The Fermi velocity and density of states near the Fermi level of 13 crystals of space group F-43m are collected here. Each value is the result of a calculation with PBE in FLEUR. The structures come from an earlier relaxation with PBEsol.

```
crystal	mean Fermi velocity (×10⁵ m/s)	DOS within 0.2 eV of the Fermi level (states/eV per atom)
Li2AgPb	10.22	0.26
CaLiSn2	5.60	0.46
LaCdCuPt	6.00	0.48
Li2InPt	8.83	0.35
NiCuIrRu	1.98	1.19
Cu2AgBi	7.64	0.36
TaNbW2	7.15	0.66
MnGaFeCo	1.15	0.97
CaLiZn2	4.41	0.59
Li2GaRh	7.85	0.33
CaLiIn2	5.84	0.55
TiTaRuW	4.69	0.55
Li2InPd	8.90	0.37
```

The Fermi velocity is highest for Li2AgPb, at 10.22 ×10⁵ m/s, and lowest for MnGaFeCo, at 1.15 ×10⁵ m/s. There is a broad trend in the table. A higher density of states near the Fermi level tends to go with a lower Fermi velocity, though not in every case. Not every crystal fits. TaNbW2 has the higher density of states near the Fermi level (0.66 states/eV per atom, against 0.46 states/eV per atom for CaLiSn2) but the higher Fermi velocity (7.15 ×10⁵ m/s, against 5.60 ×10⁵ m/s). Li2InPd and Li2GaRh also go against the tendency. Li2InPd has the higher density of states near the Fermi level (0.37 states/eV per atom against 0.33 states/eV per atom), yet its Fermi velocity is higher than that of Li2GaRh: 8.90 ×10⁵ m/s against 7.85 ×10⁵ m/s. Splitting the table helps here. The 7 crystals that contain lithium have a mean Fermi velocity of 7.38 ×10⁵ m/s, the others one of 4.77 ×10⁵ m/s.